Calculated volume per atom, shear modulus and density are given here for 17 crystals that contain hafnium. The method is PET-OMat-S+D3(BJ), and the program is UPET.

```
crystal          structure  volume per atom (Å³)  shear modulus (GPa)  density (g/cm³)
ZrHfCl8                 P2                 27.54                  6.1             3.34
HfSnCl8                 P2                 27.55                  6.1             3.50
HfGeSn3Se5S5          P3m1                 23.21                 18.2             5.54
ZrHfSn2Se4S4          C2/m                 23.78                 21.4             5.54
HfSn2S6               C2/m                 22.37                 23.4             5.02
HfSnSe3S              P3m1                 24.16                 24.9             6.49
ZrHfS4                P3m1                 21.90                 25.2             5.03
ZrHf3SeS7               Cm                 21.98                 27.4             5.85
Hf3Se5S               P31m                 23.89                 28.4             7.43
ZrHf2S6               C2/m                 21.60                 28.7             5.47
Hf3Si3N8               P-6                 13.40                 40.0             6.48
HfO2              P4_2/nmc                 11.03                 71.8            10.57
HfPtSi        half-Heusler                 18.36                 72.5            12.11
Hf3Si6Ge3N16            P1                 12.30                 74.5             5.52
Hf5GeN8               R-3m                 12.67                 74.9            10.08
HfVO4                 P2_1                 10.40                104.5             7.81
HfGe5N8               R-3m                 10.65                144.2             7.28
```

A larger volume per atom mostly goes with a lower shear modulus. This is a tendency, not a strict rule. One exception is HfSnSe3S. Its volume per atom of 24.16 Å³ exceeds the 23.21 Å³ of HfGeSn3Se5S5. Its shear modulus, 24.9 GPa, is nevertheless higher than the 18.2 GPa of HfGeSn3Se5S5.

The comparison of Hf3Se5S with HfSn2S6 gives one more exception. The volume per atom is 23.89 Å³ for Hf3Se5S and 22.37 Å³ for HfSn2S6, so Hf3Se5S has the larger value. The shear modulus is 28.4 GPa for Hf3Se5S and 23.4 GPa for HfSn2S6, which makes it higher for Hf3Se5S. The 4 crystals that contain nitrogen have a mean shear modulus of 83.4 GPa. For the others the mean is 35.3 GPa.